**Computed density, maximum zone-centre phonon frequency without LO shift and lattice thermal conductivity at 300 K across crystals of space group R3m**

This section collects density, maximum zone-centre phonon frequency without LO shift and lattice thermal conductivity at 300 K for 7 crystals of space group R3m. The values are results of PBEsol calculations carried out with VASP 6.6.1.

| crystal | density (g/cm³) | max. phonon at Γ, no LO shift (cm⁻¹) | lattice thermal conductivity at 300 K (W/(m K)) |
|---|---|---|---|
| AlGaBi2 | 6.71 | 282 | 12 |
| Sc3AlInN5 | 5.28 | 678 | 10 |
| ZnBeSe2 | 4.91 | 514 | 23 |
| ScGaN2 | 4.62 | 639 | 53 |
| InSiP | 4.10 | 461 | 32 |
| GaSiP | 3.55 | 501 | 52 |
| AlSiP | 2.33 | 491 | 64 |

When the crystals are compared pairwise, the one with the higher density mostly has the lower lattice thermal conductivity at 300 K. Not every pair follows the rule. For AlGaBi2 the density is 6.71 g/cm³ and for Sc3AlInN5 it is 5.28 g/cm³, yet the lattice thermal conductivity at 300 K of AlGaBi2 (12 W/(m K)) is higher than that of Sc3AlInN5 (10 W/(m K)). Each step down the group in the series AlSiP 64 W/(m K), GaSiP 52 W/(m K), InSiP 32 W/(m K) brings a lower value of the lattice thermal conductivity at 300 K. Among these crystals, AlSiP has the highest lattice thermal conductivity at 300 K (64 W/(m K)), while Sc3AlInN5 has the lowest (10 W/(m K)). Averaged over the 3 crystals that contain silicon, the lattice thermal conductivity at 300 K is 49 W/(m K). For the remaining crystals the average is 24 W/(m K).